The table lists mean nearest-neighbour distance and elastic constant C33 for 9 crystals that contain tellurium. All values were calculated with Stillinger-Weber in LAMMPS.

| crystal | mean nearest-neighbour distance (Å) | C33 (GPa) |
|---|---|---|
| ZnCdTe2 (P-4m2) | 2.69 | 67 |
| ZnCdTe2 (R3m) | 2.68 | 74 |
| Zn4TeSe2S (I-4) | 2.44 | 108 |
| Hg5Te2Se3 (R3m) | 2.67 | 74 |
| Hg5TeSe2S2 (I-4m2) | 2.61 | 74 |
| Zn5TeSeS3 (R3m) | 2.40 | 134 |
| Zn8Hg2Te4SeS5 (R3m) | 2.46 | 112 |
| Zn4Cd4Te5S3 (P3m1) | 2.55 | 102 |
| Zn5CdTe6 (P3m1) | 2.65 | 78 |

The mean nearest-neighbour distance of ZnCdTe2 (P-4m2) is the largest here, at 2.69 Å. That of Zn5TeSeS3 is the smallest, at 2.40 Å. Where the elastic constant C33 is higher, the mean nearest-neighbour distance is mostly smaller. Exceptions exist. Take Zn8Hg2Te4SeS5: its elastic constant C33, 112 GPa, is higher than that of Zn4TeSe2S, 108 GPa. Yet its mean nearest-neighbour distance, 2.46 Å, is larger than that of Zn4TeSe2S, 2.44 Å.